## Calculated elastic constant C13, elastic constant C33 and Debye temperature of crystals of space group P6/mmm

The following table gives calculated values of the elastic constant C13, elastic constant C33 and Debye temperature for 17 crystals of space group P6/mmm. All calculations were carried out with PBEsol in VASP.

\begin{tabular}{lrrr}
\hline
crystal & C13 (GPa) & C33 (GPa) & elastic Debye temperature (K) \\
\hline
YC2 & 167 & 379 & 675.66 \\
Li2Zn & 9 & 104 & 347.10 \\
CaPd5 & 94 & 268 & 331.68 \\
Hg2Pb & 47 & 53 & 79.01 \\
SrHg2 & 22 & 34 & 141.42 \\
SrPd5 & 96 & 249 & 307.82 \\
TaAl2 & 84 & 332 & 339.07 \\
YAg2 & 50 & 78 & 207.97 \\
WS3 & 22 & 217 & 344.06 \\
Zr & 51 & 206 & 306.17 \\
SrZn5 & 42 & 143 & 302.83 \\
CaPt5 & 130 & 405 & 295.00 \\
ThAl2 & 67 & 102 & 347.32 \\
BaPd5 & 97 & 227 & 280.39 \\
ThZn2 & 70 & 88 & 244.11 \\
YHg2 & 46 & 89 & 202.70 \\
HfTi3B8 & 117 & 469 & 1008.84 \\
\hline
\end{tabular}

The highest Debye temperature in the table was that of HfTi3B8, 1008.84 K, and the lowest was that of Hg2Pb, 79.01 K. In most cases, a crystal with a higher elastic constant C33 than another also had a higher Debye temperature. An exception was found in CaPt5 and ThAl2. Although the elastic constant C33 was higher for CaPt5 (405 GPa) than for ThAl2 (102 GPa), the Debye temperature of CaPt5 was lower: 295.00 K against 347.32 K.